For 14 crystals that contain niobium, we calculated the transverse speed of sound, Young's modulus, bulk modulus and density with PET-OMAD-S in UPET, and the results are collected in the table below.

```
crystal	structure	transverse speed of sound (km/s)	Young's modulus (GPa)	bulk modulus (GPa)	density (g/cm³)
TaNbSe3	Pm	2.23	110.86	86	8.7
YNbV5Sn6	Cmm2	3.18	198.46	123	7.9
TiNbGe4	F222	3.52	228.57	131	7.6
ZrTi2NbSi8	Pm	4.43	228.16	136	4.8
Ti3NbSi2Ge2	Pmm2	3.51	187.45	142	5.9
Ta2NbGe6	C222	3.19	257.64	155	10.4
Ti2Nb2PdSi3	Pmmm	3.03	162.84	164	6.6
Ta3Nb	Cmmm	1.25	66.55	168	15.0
NbGaC2	P-3m1	3.22	168.99	173	6.1
NbVFe2Sb2	P-4m2	2.52	146.11	179	8.4
NbWMo2	P2/m	2.67	232.87	242	12.2
Hf2NbMoN4	P-6m2	3.35	339.63	275	11.7
Nb6C5N	P-31m	4.30	381.51	287	8.1
Ta2NbC3	Immm	3.47	382.59	297	12.4
```

Across the table, Young's modulus and transverse speed of sound broadly rise together. For Ta2NbGe6 and Ti3NbSi2Ge2, the trend does not hold: the Young's modulus is 257.64 GPa for Ta2NbGe6 and 187.45 GPa for Ti3NbSi2Ge2, whereas the transverse speed of sound is 3.19 km/s and 3.51 km/s, respectively, so the transverse speed of sound of Ta2NbGe6 is lower. Among the crystals listed, the highest transverse speed of sound is found for ZrTi2NbSi8, at 4.43 km/s, while Ta3Nb has the lowest, at 1.25 km/s.